The table lists the calculated minimum direct gaps of 9 crystals of space group I-42d, obtained at the LAK level with VASP. The atomic positions and cells came from an earlier relaxation with HSE06. Unlike the other columns, the mean atomic mass required no calculation beyond the formula.

| crystal | mean atomic mass (u) | minimum direct gap (eV) |
|---|---|---|
| MgSiP2 | 29 | 2.0 |
| ScCuS2 | 43 | 1.6 |
| ZnGeP2 | 50 | 2.0 |
| CuInS2 | 61 | 0.7 |
| ZnSnP2 | 62 | 1.8 |
| AlCuSe2 | 62 | 1.9 |
| ZnGeAs2 | 72 | 1.0 |
| CuBiS2 | 84 | 0.9 |
| ZnGeSb2 | 95 | 0.3 |

Where only one element changed, moving down its group, the minimum direct gap went down steadily: ZnGeP2 2.0 eV, ZnGeAs2 1.0 eV, ZnGeSb2 0.3 eV. Broadly, the crystals with the larger minimum direct gaps were those with the lower mean atomic masses.

The tendency did not hold for AlCuSe2 and ScCuS2. Although AlCuSe2 had the larger minimum direct gap, 1.9 eV against 1.6 eV, its mean atomic mass was higher (62 u against 43 u). The 3 crystals that contain phosphorus had a mean minimum direct gap of 1.9 eV, the rest one of 1.1 eV.